The table that follows reports the effective electron mass and band gap of 7 crystals that contain oxygen, each calculated with RPBE+U in VASP 6.6.1. All structures had previously been relaxed with PBE, a different method from the one used for the properties.

```
crystal,electron mass (mₑ),band gap (eV)
Na3VO4 (I-42m),2.54,4.25
GdScO3 (P3m1),0.98,3.58
LaGd3O6 (P3m1),0.94,3.89
Sr2ZrTiO6 (P4/mcc),0.81,2.88
Gd2O3 (P-3m1),0.76,3.92
Na3BiO4 (I-42m),0.57,1.64
Zn3Al2GaTl3O12 (Cm),0.20,0.91
```

The band gap and the effective electron mass largely move together, so a larger band gap mostly comes with a larger effective electron mass. The trend does not hold for Gd2O3 and GdScO3. Although the band gap of Gd2O3, 3.92 eV, is larger than that of GdScO3, 3.58 eV, its effective electron mass is smaller, at 0.76 mₑ against 0.98 mₑ. Among these crystals, Na3VO4 has the largest effective electron mass at 2.54 mₑ, while Zn3Al2GaTl3O12 has the smallest at 0.20 mₑ.